### A comparison of mean nearest-neighbour distance and band gap across sheets that contain tungsten

This table summarises the mean nearest-neighbour distance and band gap of 9 sheets that contain tungsten. The values are not measured but were calculated with LDA in SIESTA.

| crystal | form | mean nearest-neighbour distance (Å) | band gap (eV) |
|---|---|---|---|
| WIN | single layer | 2.301 | 0.000 |
| WMoTe4 | single layer | 2.717 | 1.179 |
| WTeSe | 2 layers | 2.596 | 1.104 |
| WMoSe2S2 | 3 layers | 2.432 | 0.923 |
| W2TeSe3 | 2 layers | 2.566 | 1.048 |
| WBrN | single layer | 2.223 | 0.000 |
| WTeS | single layer | 2.514 | 1.257 |
| WSe2 | single layer | 2.536 | 1.733 |
| WS2 | 4 layers | 2.394 | 0.925 |

As a rule, though with some exceptions, the crystals with a larger mean nearest-neighbour distance are also those with a larger band gap. WMoTe4 departs from this trend. Its mean nearest-neighbour distance is larger than that of WSe2 (2.717 Å against 2.536 Å), yet its band gap is smaller (1.179 eV against 1.733 eV). Of the crystals in the table, 4 contain selenium. Their mean band gap is 1.202 eV, while that of the remaining crystals is 0.672 eV.